Values of elastic constant C11 and Debye temperature for crystals of space group P3m1

For 10 crystals of space group P3m1, the table gives the elastic constant C11 and Debye temperature, all calculated in UPET at the PET-OMat-S level.

```
crystal     C11 (GPa)  elastic Debye temperature (K)
Ti4MoAs4C         178                            408
Al5GaAs3P3        137                            427
TiV3Al2C2         301                            712
Cd3HgSeS3          73                            194
Co2NCl            125                            332
ZrHfNbN3          402                            520
GaIn5As3P3         94                            269
CdGeSbN           100                            225
TaWC              447                            398
In3AsPN            97                            258
```

The highest Debye temperature in the table belongs to TiV3Al2C2, at 712 K, and the lowest Debye temperature belongs to Cd3HgSeS3, at 194 K. In most cases, the crystals with a higher elastic constant C11 also show a higher Debye temperature.

Not every pair fits. The elastic constant C11 of CdGeSbN is higher than that of GaIn5As3P3 (100 GPa against 94 GPa), and still the Debye temperature of CdGeSbN is lower (225 K against 269 K). The mean Debye temperature is 506 K across the 3 crystals that contain carbon, compared with 318 K across the others.